## Crystals of space group P2/m that contain sulfur: maximum atomic spin moments

The table gives maximum atomic spin moments of 8 crystals of space group P2/m that contain sulfur. These are calculated values, obtained with r2SCAN+rVV10 in VASP. The input structures had already been relaxed using PBE+D3(BJ). The calculations do not give the mean atomic mass. The formula fixes it.

\begin{tabular}{lrr}
\hline
crystal & max. spin moment of an atom (μB) & mean atomic mass (u) \\
\hline
Pt3ReSe2S6 & 1.9 & 93.48 \\
VPtSe2S2 & 1.5 & 78.01 \\
VPtS4 & 1.3 & 62.38 \\
Hf3VS8 & 1.3 & 70.24 \\
HfVS4 & 1.2 & 59.61 \\
Zr3VS8 & 1.2 & 48.42 \\
VSn3S8 & 1.2 & 55.30 \\
VGaSe2S2 & 0.9 & 57.12 \\
\hline
\end{tabular}

The trend is positive. Crystals whose maximum atomic spin moment is larger usually show a higher mean atomic mass. An exception: Zr3VS8 has a larger maximum atomic spin moment than VGaSe2S2 (1.2 μB, 0.9 μB), but a lower mean atomic mass (48.42 u, 57.12 u). Grouped by whether they contain platinum: mean maximum atomic spin moment is 1.6 μB for the 3 that do and 1.2 μB for those that do not. Pt3ReSe2S6 has the largest maximum atomic spin moment in the table, at 1.9 μB. VGaSe2S2 has the smallest, at 0.9 μB.